## A table of band gaps for crystals that contain lutetium

Here we look at 10 crystals that contain lutetium. Their band gaps, as listed below, are results of calculations with PBE+D3, performed in GPAW 26.7.0. All structures had been relaxed beforehand, using PBE. The column of mean atomic masses requires no calculation of this kind, since it is determined by the formula alone.

\begin{tabular}{lrrr}
\hline
crystal & structure & band gap (eV) & mean atomic mass (u) \\
\hline
LuAlO3 & R32 & 4.2 & 50 \\
Lu2AlGaO6 & R3 & 3.3 & 54 \\
KLuTeSe & Pmm2 & 1.8 & 105 \\
LuAuSeS & R3m & 0.0 & 121 \\
LuGaO3 & R32 & 2.8 & 59 \\
LuInCu2 & Heusler & 0.0 & 104 \\
CsLuS2O8 & C2/m & 5.6 & 42 \\
RbLuTeSe & Pmm2 & 1.7 & 117 \\
La2LuAl3O9 & Cmmm & 3.3 & 45 \\
CsLuTeSe & Pmm2 & 1.5 & 129 \\
\hline
\end{tabular}

- When we compare mean atomic mass and band gap, we find that they tend to move in opposite directions: a higher mean atomic mass mostly goes with a smaller band gap.
- The tendency does not hold for every pair. Compare RbLuTeSe and LuInCu2: RbLuTeSe has the higher mean atomic mass (117 u against 104 u), while its band gap is larger (1.7 eV against 0.0 eV).
- Of the crystals in the table, 5 contain oxygen. Their mean band gap is 3.8 eV, whereas the remaining crystals have a mean of 1.0 eV.
- The series KLuTeSe 1.8 eV, RbLuTeSe 1.7 eV, CsLuTeSe 1.5 eV is instructive. Only one element changes, moving down a group of the periodic table, and the band gap falls at every step.

It is worth knowing that PBE+D3 usually gives band gaps smaller than those found in measurements. Whether all of these crystals can be made is a question that calculations of this kind do not answer. Some of them exist only on paper.